### Crystals that contain sulfur: band gaps

Below are band gaps of 12 crystals that contain sulfur. The values come from rev-vdW-DF2 calculations run in CP2K. Structures were relaxed beforehand with PBEsol. Mean atomic mass is not a calculated result. It follows from the formula.

```
crystal     structure  band gap (eV)  mean atomic mass (u)
NaYS2            R-3m           2.28                    44
Li2CdSnS4      Pmn2_1           2.01                    47
ZrS2           Pca2_1           0.87                    52
Cu6MoSnS8          Pm           0.16                    53
Cu8SeSO2        F-43m           1.15                    54
BaS2             C2/c           1.40                    67
PdSeS          Pca2_1           0.00                    72
HfSiS          P4/nmm           0.00                    80
Hf2Si2TeS        P4mm           0.00                    95
Zn5Cd2Te6S        R3m           0.19                    96
Sn6Te3Se2S       C2/m           0.00                   107
Hg3TeSeS         P3m1           0.00                   140
```

With mean atomic mass of 53 u and 54 u, Cu6MoSnS8 and Cu8SeSO2 are near twins in that respect. In band gap they differ: 0.16 eV and 1.15 eV. Mean atomic mass and band gap tend to move in opposite directions: where mean atomic mass is higher, band gap is usually smaller. An exception: Zn5Cd2Te6S has a higher mean atomic mass than PdSeS (96 u, 72 u), while its band gap of 0.19 eV is larger than the 0.00 eV of PdSeS. Averaged over the 4 crystals that contain tellurium, band gap is 0.05 eV. Over the remaining crystals it is 0.98 eV.